## Data for crystals of space group P4_2/nmc: band gap and lattice parameter a

Calculations with LDA in GPAW were performed for 7 crystals of space group P4_2/nmc, and the resulting band gap and lattice parameter a are collected in the table below.

```
crystal  band gap (eV)  a (Å)
HfSe2            0.000   4.52
ZrSe2            0.315   4.55
HfS2             0.390   4.30
ZrS2             0.625   4.33
GeS2             0.954   3.45
TiO2             2.376   3.34
HfO2             4.461   3.53
```

As a rule, the crystals with the larger lattice parameter a are those with the smaller band gap. An exception is found in ZrSe2 and HfSe2: ZrSe2 has the larger lattice parameter a of the two (4.55 Å against 4.52 Å), yet its band gap is larger than that of HfSe2 (0.315 eV against 0.000 eV). The band gap ranges from 0.000 eV for HfSe2 to 4.461 eV for HfO2.